This table records the calculated transverse speed of sound, volume per atom and bulk modulus for 8 crystals that contain copper. All calculations were done with PET-OMat-S in UPET 0.3.1.

| crystal | transverse speed of sound (km/s) | volume per atom (Å³) | bulk modulus (GPa) |
|---|---|---|---|
| NiCu2Sn (Amm2) | 2.27 | 13.84 | 126 |
| Nb2Co2CuAg (Pmna) | 2.65 | 14.45 | 164 |
| ZnCuSeS (P3m1) | 2.10 | 20.47 | 67 |
| MgCdCu2O4 (Pm) | 1.97 | 12.82 | 103 |
| In2CuAgSe2S2 (P-4) | 1.89 | 25.18 | 53 |
| CrCu5 (Cmmm) | 2.43 | 12.29 | 128 |
| CoCuRu2 (P-6m2) | 3.23 | 12.71 | 212 |
| Al3Cu2Sn (Fmm2) | 2.23 | 16.42 | 77 |

On the whole, the bulk modulus was higher where the transverse speed of sound was higher, although the tendency was not strict. ZnCuSeS did not follow this tendency. Its transverse speed of sound was higher than that of MgCdCu2O4 (2.10 km/s against 1.97 km/s), yet its bulk modulus was lower, at 67 GPa against 103 GPa. Whether all of these crystals can be made was not settled by these calculations. Some of them exist only on paper.